**Calculated minimum direct gap and electron affinity of single layers that contain selenium**

Calculations with PySCF 2.15.1 at the PBE+D3(BJ) level yielded the minimum direct gap and electron affinity reported below for 8 single layers that contain selenium.

| crystal | minimum direct gap (eV) | electron affinity (eV) |
|---|---|---|
| Bi2Sb4Te6Se3 | 1.069 | 4.292 |
| Bi2Sb2Te5Se | 1.050 | 4.390 |
| BiSb3Te4Se2 | 1.020 | 4.295 |
| Sn2Se3S | 0.826 | 5.503 |
| Sb2TeSe2 | 0.976 | 4.810 |
| Sb2Se3 | 0.914 | 4.876 |
| GaSe | 2.130 | 3.756 |
| InBiTeSe2 | 0.474 | 4.803 |

Across the table, the minimum direct gap generally runs opposite to the electron affinity: where the electron affinity is larger, the minimum direct gap is usually smaller. This trend does not hold for every pair, however. Of Sb2Se3 and InBiTeSe2, Sb2Se3 has the larger electron affinity (4.876 eV against 4.803 eV), yet its minimum direct gap (0.914 eV) is larger than that of InBiTeSe2 (0.474 eV). Of all entries, Sn2Se3S shows the largest electron affinity, 5.503 eV, and GaSe the smallest, 3.756 eV.